For 13 crystals that contain antimony, the table lists band gaps. These are calculated values, obtained with r2SCANh in VASP 6.6.1. These calculations start from structures relaxed earlier with r2SCAN. The mean atomic mass follows from the formula alone and needs no calculation of this kind.

| crystal | band gap (eV) | mean atomic mass (u) |
|---|---|---|
| Al3Ga3Sb2As4 (Cm) | 1.58 | 69.44 |
| LiCdSb (P6_3mc) | 0.92 | 80.37 |
| In4SbP3 (P-43m) | 0.78 | 84.25 |
| LiZnSb (P6_3mc) | 1.23 | 64.69 |
| AlIn5Sb3As3 (P3m1) | 0.23 | 99.26 |
| AlGaIn2Sb4 (R3m) | 0.48 | 101.67 |
| GaIn5Sb6 (Cm) | 0.35 | 114.53 |
| AgSbO3 (R-3) | 1.42 | 55.53 |
| GaIn5Sb3As3 (Cm) | 0.36 | 102.82 |
| LiMgSb (P6_3mc) | 1.91 | 51.00 |
| ScNiSb (half-Heusler) | 0.65 | 75.14 |
| ScPdSb (half-Heusler) | 0.65 | 91.05 |
| In2SbP (P-4m2) | 0.49 | 95.59 |

The band gap ranges from 0.23 eV for AlIn5Sb3As3 up to 1.91 eV for LiMgSb. On the whole, crystals with a larger band gap have a lower mean atomic mass, though not without exceptions. The trend breaks down for GaIn5Sb3As3 and AlIn5Sb3As3. Although GaIn5Sb3As3 has the larger band gap of the two (0.36 eV and 0.23 eV), its mean atomic mass is higher than that of AlIn5Sb3As3 (102.82 u and 99.26 u). Averaged over the 6 crystals that contain indium, the band gap is 0.45 eV. For the others it is 1.19 eV.